**Crystals of space group C2/m that contain oxygen: band gaps**

The band gaps given here for 8 crystals of space group C2/m that contain oxygen were obtained by calculation, using PBE as implemented in GPAW. The mean atomic mass needs no calculation. It is given by the formula of each crystal.

```
crystal	band gap (eV)	mean atomic mass (u)
ScAlO3	4.1	23.99
In2Si2O7	2.7	36.16
BaTi2O5	1.9	39.13
GaInO3	1.3	46.51
Y4PClO4	0.8	48.60
TaNbO5	1.8	50.55
Y4AsClO4	0.4	53.00
AlBiO3	1.4	56.79
```

ScAlO3 has the largest band gap in this set, 4.1 eV, while Y4AsClO4 has the smallest, 0.4 eV. Looking at the band gap and the mean atomic mass side by side, one tends to fall as the other rises.

Not every pair follows the trend. TaNbO5, whose band gap is larger than that of GaInO3 (1.8 eV versus 1.3 eV), has a mean atomic mass of 50.55 u, which is higher than the 46.51 u found for GaInO3. Another case is AlBiO3, whose band gap of 1.4 eV is larger than the 0.8 eV of Y4PClO4, while its mean atomic mass, 56.79 u, is higher than the 48.60 u of Y4PClO4.